# Calculated transverse speed of sound and density of states near the Fermi level of crystals that contain bismuth

Calculated values of transverse speed of sound and density of states near the Fermi level are tabulated for 12 crystals that contain bismuth. The method is LDA and the program CP2K. Unlike the other columns, the mean atomic mass comes directly from the formula.

| crystal | structure | mean atomic mass (u) | transverse speed of sound (km/s) | DOS within 0.2 eV of the Fermi level (states/eV per atom) |
|---|---|---|---|---|
| Sc3BBi | Pm-3m | 71 | 3.4 | 0.491 |
| Ca6SnBiN2 | Fm-3m | 60 | 3.2 | 0.440 |
| Ca6PbBiN2 | Fm-3m | 68 | 3.0 | 0.432 |
| KBiO3 | cubic perovskite | 59 | 3.3 | 0.414 |
| GeBi2Se4 | R-3m | 115 | 1.5 | 0.389 |
| GeBi2Te2Se2 | R-3m | 129 | 1.7 | 0.380 |
| TlBiO3 | cubic perovskite | 92 | 2.4 | 0.374 |
| BiSe | P2_1/c | 144 | 1.3 | 0.332 |
| LaBi | rock salt | 174 | 1.9 | 0.156 |
| Ga2InBi2P | I-4m2 | 117 | 1.8 | 0.123 |
| GaBi | zinc blende | 139 | 1.8 | 0.080 |
| Al2GaBiAs2 | P3m1 | 80 | 2.5 | 0.038 |

Where the transverse speed of sound is higher, the mean atomic mass is mostly lower. Compare LaBi with GeBi2Se4: the transverse speed of sound is 1.9 km/s and 1.5 km/s respectively, so LaBi has the higher transverse speed of sound, yet its mean atomic mass is higher (174 u against 115 u).